Using GPAW at the PBE level, the minimum direct gap and mean nearest-neighbour distance were computed for 10 single layers, and the table below reports them.

| crystal | minimum direct gap (eV) | mean nearest-neighbour distance (Å) |
|---|---|---|
| Bi3SbS6 | 1.2 | 2.72 |
| As | 0.9 | 2.49 |
| CdF2 | 3.8 | 2.28 |
| InGeBiS4 | 0.7 | 2.63 |
| GeSnI4 | 2.4 | 3.08 |
| Ga2Tl2Se3S | 1.0 | 2.58 |
| PtSn2SeS5 | 2.0 | 2.46 |
| W3Se5S | 1.6 | 2.49 |
| Ga2Tl2TeS3 | 0.4 | 2.49 |
| PbIBr | 3.0 | 3.15 |

Among all entries, CdF2 shows the largest minimum direct gap and Ga2Tl2TeS3 the smallest minimum direct gap, with values of 3.8 eV and 0.4 eV respectively. The values for mean nearest-neighbour distance and minimum direct gap appear unrelated in this table. A similar mean nearest-neighbour distance, 2.46 Å for PtSn2SeS5 and 2.49 Å for Ga2Tl2TeS3, does not lead to a similar minimum direct gap here: the values are 2.0 eV and 0.4 eV. The 6 crystals that contain sulfur have a mean minimum direct gap of 1.1 eV, while the remaining crystals average 2.5 eV.